## Crystals of three elements: volume per atom and minimum direct gap

Below are volume per atom and minimum direct gap of 9 crystals of three elements, calculated with r2SCAN using the unnamed code.

| crystal | structure | volume per atom (Å³) | minimum direct gap (eV) |
|---|---|---|---|
| In2TeS | Fmmm | 30.2 | 0.21 |
| Sc4S3O3 | P2/m | 15.7 | 0.48 |
| Lu2YN3 | Immm | 13.7 | 0.92 |
| Sc3InN4 | Pmm2 | 13.7 | 1.85 |
| SnPbO3 | Cmcm | 14.1 | 2.63 |
| Si2CN4 | P2_1/m | 9.0 | 2.77 |
| Ba4PbO5 | I4/m | 20.5 | 2.93 |
| BaHgS2 | R-3m | 39.0 | 3.31 |
| CsSb4F13 | I-4 | 17.4 | 5.45 |

I see no consistent link between the minimum direct gap and the volume per atom in these data. CsSb4F13 has the largest minimum direct gap (5.45 eV), In2TeS the smallest (0.21 eV). The 3 crystals that contain sulfur have a mean minimum direct gap of 1.33 eV, the others 2.76 eV.